## Computed values of densities of states near the Fermi level for crystals that contain gallium

Calculations with PBEsol in CP2K give the densities of states near the Fermi level listed below for 6 crystals that contain gallium. The crystal structures had been relaxed with PBE before these calculations. The column of mean atomic mass requires no calculation, as it is determined by the formula.

| crystal | structure | mean atomic mass (u) | DOS within 0.2 eV of the Fermi level (states/eV per atom) |
|---|---|---|---|
| Al3GaPN3 | P3m1 | 27.96 | 0.07 |
| V3Cr3Ga2 | Pmm2 | 56.03 | 1.04 |
| CaZn2Ga2 | P4/nmm | 62.06 | 0.32 |
| GaNi2As | Pmn2_1 | 65.51 | 0.40 |
| GaIn2S3 | Immm | 65.92 | 0.32 |
| La3GaBr3 | Pm-3m | 103.74 | 0.24 |

The highest density of states near the Fermi level in the table belongs to V3Cr3Ga2, at 1.04 states/eV per atom, and the lowest to Al3GaPN3, at 0.07 states/eV per atom. The density of states near the Fermi level and the mean atomic mass show no clear relation in this table.